Calculations with PBE in GPAW gave the distance to the site's neighbours, substitution energy and change in volume per atom listed here. The table holds 8 arsenic-doped crystals that contain carbon.

```json
[
  {"crystal": "Si4GeC3", "crystal structure": "P-43m", "defect": "As-doped, cell of 32 atoms", "mean distance to neighbours (Å)": 2.2580, "substitution energy (eV)": -1.438, "change in volume (%)": -0.7},
  {"crystal": "Ti4GeC3", "crystal structure": "P-43m", "defect": "As-doped, cell of 32 atoms", "mean distance to neighbours (Å)": 2.4342, "substitution energy (eV)": -1.819, "change in volume (%)": 0.0},
  {"crystal": "Si5Ge2C", "crystal structure": "R3m", "defect": "As-doped, cell of 32 atoms", "mean distance to neighbours (Å)": 2.4228, "substitution energy (eV)": 0.040, "change in volume (%)": 0.2},
  {"crystal": "SiC", "crystal structure": "wurtzite", "defect": "As-doped, +1.5% biaxial strain in the (0001) plane, cell of 36 atoms", "mean distance to neighbours (Å)": 2.2420, "substitution energy (eV)": 4.112, "change in volume (%)": 1.7},
  {"crystal": "Si3Ge3C2", "crystal structure": "R3m", "defect": "As-doped, cell of 32 atoms", "mean distance to neighbours (Å)": 2.3828, "substitution energy (eV)": 0.938, "change in volume (%)": 2.3},
  {"crystal": "Si7C", "crystal structure": "P-43m", "defect": "As-doped, cell of 32 atoms", "mean distance to neighbours (Å)": 2.5019, "substitution energy (eV)": -1.500, "change in volume (%)": 4.0},
  {"crystal": "Si5Ge2SnC4", "crystal structure": "P3m1", "defect": "As-doped, cell of 36 atoms", "mean distance to neighbours (Å)": 2.3972, "substitution energy (eV)": 0.187, "change in volume (%)": 4.6},
  {"crystal": "Si3GeC2", "crystal structure": "Cmc2_1", "defect": "As-doped, cell of 24 atoms", "mean distance to neighbours (Å)": 2.3388, "substitution energy (eV)": 1.618, "change in volume (%)": 7.1}
]
```

Crystals with a higher substitution energy mostly have a smaller distance to the site's neighbours. The tendency does not hold for As-doped Si3Ge3C2 and As-doped Si4GeC3. The substitution energy is 0.938 eV for As-doped Si3Ge3C2 and -1.438 eV for As-doped Si4GeC3. The distance to the site's neighbours is 2.3828 Å for As-doped Si3Ge3C2 and 2.2580 Å for As-doped Si4GeC3, so larger for As-doped Si3Ge3C2.

Defect energies are given for neutral defects, with atoms taken from or added to the pure elements.